## Crystals that contain nitrogen: density, formation energy and mean nearest-neighbour distance

Below are 9 crystals that contain nitrogen. The columns give their density, formation energy and mean nearest-neighbour distance. These values come from PET-OMat-S calculations in UPET.

```
crystal,structure,density (g/cm³),formation energy (eV/atom),mean nearest-neighbour distance (Å)
ZrTi2Nb2N5,Cm,6.842,-1.4397,2.1268
TaNbCN,Pmma,11.279,-0.8157,2.2214
Ti8N5,P-4m2,4.947,-1.4740,2.0586
Ni3AgN,Pm-3m,8.879,-0.0005,2.0679
TiNb3N4,P-6m2,7.344,-1.2470,2.2167
Zr2NbN3,Cmmm,7.453,-1.5278,2.2420
Mg4SiGeSn2N8,P1,4.418,-0.6338,1.9430
Ga3PN2,P3m1,5.139,-0.2739,2.0504
TaVCN,Pmm2,10.556,-0.7349,2.1418
```

- Of all crystals here, TaNbCN has the highest density. Its value is 11.279 g/cm³. The lowest density is that of Mg4SiGeSn2N8, at 4.418 g/cm³.
- Crystals with a larger mean nearest-neighbour distance mostly have a higher density as well. This is a tendency, not a strict rule.
- An exception: TiNb3N4 has a mean nearest-neighbour distance of 2.2167 Å, above the 2.0679 Å of Ni3AgN. Its density, 7.344 g/cm³, is lower than the 8.879 g/cm³ of Ni3AgN.
- TaNbCN has a mean nearest-neighbour distance of 2.2214 Å, and TiNb3N4 one of 2.2167 Å. These are nearly equal. The density is 11.279 g/cm³ for TaNbCN but 7.344 g/cm³ for TiNb3N4.